**Calculated lattice parameter a and band gap of crystals of space group P2_1/m that contain sulfur**

The table below lists the lattice parameter a and band gap of 7 crystals of space group P2_1/m that contain sulfur, calculated at the PBEsol level with SIESTA.

```
crystal     a (Å)  band gap (eV)
ZrHfS4       6.50            0.8
MnMoS3       6.47            0.0
MoGeS3       6.41            0.0
HfMoS3       6.17            0.0
PbSO3        4.50            3.2
TiMoS3       6.02            0.0
Ba2GeSe2S2   6.65            1.4
```

Within this table, the band gap and the lattice parameter a show no clear relation to each other. Among the crystals in the table, Ba2GeSe2S2 has the largest lattice parameter a (6.65 Å), whereas PbSO3 has the smallest (4.50 Å).